The following 10 crystals of three elements are listed with their maximum atomic spin moment and formation energy, as calculated with r2SCAN in the program VASP 6.6.1.

```
crystal   structure  max. spin moment of an atom (μB)  formation energy (eV/atom)
Fe2TeO6    P4_2/mnm                              4.17                     -1.4413
SrCoF6         R-3m                              3.46                     -2.7606
TiCr2Ga5     I4/mmm                              3.45                     -0.2021
CrHO2        Pmn2_1                              2.92                     -1.9341
ZrFe6Ge4       R-3m                              2.76                     -0.2263
ThFePb        P-62m                              2.42                     -0.0285
NbCo6Mo      P4/mmm                              1.61                      0.0809
CsNiCl3    P6_3/mmc                              1.58                     -1.6013
TiTaO4         Cmmm                              0.57                     -3.1511
IrWO5          Amm2                              0.00                     -1.4969
```

The maximum atomic spin moment ranges from 0.00 μB for IrWO5 to 4.17 μB for Fe2TeO6. No consistent pattern links the formation energy to the maximum atomic spin moment in these data. A mean maximum atomic spin moment of 3.12 μB is found for the 3 crystals that contain iron, against 1.94 μB for all other entries.